### Calculated minimum direct gap and ionisation energy for sheets that contain selenium

The values in the following table are the minimum direct gap and ionisation energy of 10 sheets that contain selenium. I obtained them from LAK calculations carried out in VASP. Before these calculations I relaxed the crystal structures with a different method, PBEsol.

| crystal | minimum direct gap (eV) | ionisation energy (eV) |
|---|---|---|
| Al8Te2Se5S | 2.32 | 5.81 |
| HgPSeS2 | 2.31 | 6.26 |
| TaHgSeS2 | 2.13 | 6.37 |
| SnPHSe3 | 1.84 | 5.43 |
| NbHgSeS2 | 1.78 | 6.28 |
| Sn2SeS | 1.50 | 4.24 |
| GeSnSe2S2 | 1.16 | 6.37 |
| GeSe | 1.13 | 4.16 |
| GeSnSe4 | 0.92 | 6.05 |
| ZrHfSe4 | 0.90 | 5.85 |

In this table the minimum direct gap and the ionisation energy show no clear relation. A mean ionisation energy of 6.30 eV for the 3 crystals that contain mercury stands against a mean of 5.42 eV for all others.